The table below lists the maximum shift of a host atom and maximum gap near the Fermi level of 8 oxygen vacancies in crystals that contain oxygen, all calculated with PBE in the unnamed code.

```
crystal     crystal structure                                      defect  max. shift of a host atom (Å)  max. gap near the Fermi level (eV)
KBa4Sb3O               I4/mcm                 O vacancy, cell of 35 atoms                           0.34                                 0.6
KNbO3                    P4mm   O vacancy (6-fold site), cell of 29 atoms                           0.52                                 1.7
Y2Si2O7                  C2/m   O vacancy (site 2 of 3), cell of 32 atoms                           0.30                                 4.2
AlGa3O6                    R3   O vacancy (site 1 of 2), cell of 39 atoms                           0.35                                 2.5
Lu4NbAlO10                 Cc  O vacancy (site 5 of 10), cell of 31 atoms                           0.93                                 2.0
LuScSi2O7                  C2   O vacancy (site 3 of 4), cell of 32 atoms                           0.32                                 3.7
HfGeO4                 I4_1/a                 O vacancy, cell of 23 atoms                           0.32                                 2.8
Al2O3                    R-3c                 O vacancy, cell of 39 atoms                           0.11                                 3.9
```

The maximum gap near the Fermi level ranges from 0.6 eV for the O vacancy in KBa4Sb3O up to 4.2 eV for the O vacancy in Y2Si2O7. On the whole, the maximum gap near the Fermi level and the maximum shift of a host atom move in opposite directions: where the maximum gap near the Fermi level is larger, the maximum shift of a host atom is usually smaller. One exception is the O vacancy in Lu4NbAlO10. Its maximum gap near the Fermi level of 2.0 eV is larger than the 0.6 eV of the O vacancy in KBa4Sb3O, but its maximum shift of a host atom, at 0.93 Å, is larger than that of the O vacancy in KBa4Sb3O, at 0.34 Å.